Distance to the site's neighbours, density of states near the Fermi level and change in volume per atom of point defects in crystals that contain tungsten

The table collects PBEsol results from the unnamed code for the distance to the site's neighbours, density of states near the Fermi level and change in volume per atom of 6 point defects in crystals that contain tungsten.

| crystal | crystal structure | defect | mean distance to neighbours (Å) | DOS within 0.4 eV of the Fermi level (states/eV per atom) | change in volume (%) |
|---|---|---|---|---|---|
| TiW7 | Cmmm | 3.57% Ta | 2.74 | 0.59 | 0.287 |
| W3Mo2 | Fmmm | 8.33% Nb | 2.74 | 0.55 | 0.508 |
| ReW6 | C2/m | 8.33% V | 2.69 | 0.62 | -1.237 |
| WB3 | R-3m | 25% V | 2.29 | 0.11 | -1.843 |
| Ti3W3C5 | Cm | Hf-doped, cell of 33 atoms | 2.19 | 0.35 | 1.313 |
| VWN2 | Imm2 | Mn-doped, cell of 32 atoms | 2.17 | 0.44 | 0.219 |

Across the table, the distance to the site's neighbours does not follow the change in volume per atom in any clear way. The largest change in volume per atom belongs to Hf-doped Ti3W3C5, with 1.313 %. At the other end, the change in volume per atom of WB3 with 25% V is smallest, with -1.843 %.